Values for Fermi velocities of 13 crystals that contain scandium come from LDA calculations run in Elk 10.4.9. Geometries come from an earlier relaxation with PBE. The mean atomic mass needs no calculation, just the formula.

| crystal | structure | mean atomic mass (u) | mean Fermi velocity (×10⁵ m/s) |
|---|---|---|---|
| ScAl3 | Cu3Au type | 31.5 | 6.898 |
| ScSb | rock salt | 83.4 | 6.403 |
| ScBi | rock salt | 127.0 | 5.914 |
| ScCu | CsCl type | 54.3 | 4.629 |
| ScAl | CsCl type | 36.0 | 4.429 |
| ScAg | CsCl type | 76.4 | 4.184 |
| ScIr3 | Cu3Au type | 155.4 | 3.914 |
| ScPt3 | Cu3Au type | 157.5 | 3.788 |
| ScPd3 | Cu3Au type | 91.1 | 3.617 |
| ScTa | P4/mmm | 113.0 | 3.325 |
| ScZr3 | Cu3Au type | 79.7 | 3.282 |
| ScCd | CsCl type | 78.7 | 3.183 |
| MgSc | CsCl type | 34.6 | 3.034 |

There is no clear relation between the mean atomic mass and the Fermi velocity in this table. The Fermi velocity ranges from 3.034 ×10⁵ m/s for MgSc to 6.898 ×10⁵ m/s for ScAl3.